Listed below are 14 crystals that contain hafnium together with their shear modulus, longitudinal speed of sound and mean nearest-neighbour distance. All values were calculated with PET-OMAD-S using UPET.

| crystal | structure | shear modulus (GPa) | longitudinal speed of sound (km/s) | mean nearest-neighbour distance (Å) |
|---|---|---|---|---|
| Hf2Ta3 | C2/m | 27.76 | 3.261 | 2.84 |
| HfIrSb | half-Heusler | 54.70 | 4.221 | 2.72 |
| ZrHfTi2Si4Ge4 | C2 | 85.85 | 5.932 | 2.63 |
| HfSiS | P4/nmm | 86.94 | 5.565 | 2.58 |
| HfPdRuSi2 | I-4m2 | 92.21 | 5.655 | 2.46 |
| HfC | rock salt | 160.02 | 5.841 | 2.31 |
| HfZnCu2S4 | I-4 | 19.54 | 4.490 | 2.30 |
| Zr2HfC2N | P3m1 | 158.68 | 7.003 | 2.28 |
| Hf5C2N3 | R-3m | 166.58 | 5.891 | 2.26 |
| ZrHf2NbN4 | Cmmm | 141.37 | 6.368 | 2.24 |
| ZrHf2Ti2N5 | C2/m | 147.18 | 6.884 | 2.17 |
| HfWO4 | Pc | 88.73 | 5.739 | 2.04 |
| Hf3TiSi2C6 | P31m | 56.74 | 5.643 | 1.99 |
| Zr2HfSi3N8 | P1 | 76.16 | 6.628 | 1.81 |

For Hf5C2N3, a shear modulus of 166.58 GPa is calculated, which is the highest in the table. The lowest shear modulus is that of HfZnCu2S4, 19.54 GPa. When the crystals are compared by longitudinal speed of sound, those with the higher values are mostly found to have a higher shear modulus too.

Zr2HfSi3N8 and HfPdRuSi2 go against this. Although the longitudinal speed of sound of Zr2HfSi3N8 (6.628 km/s) is higher than that of HfPdRuSi2 (5.655 km/s), a lower shear modulus is obtained for Zr2HfSi3N8: 76.16 GPa against 92.21 GPa. Likewise, ZrHf2NbN4 is found to have a higher longitudinal speed of sound than HfC (6.368 km/s and 5.841 km/s, respectively), yet a shear modulus that is lower (141.37 GPa and 160.02 GPa).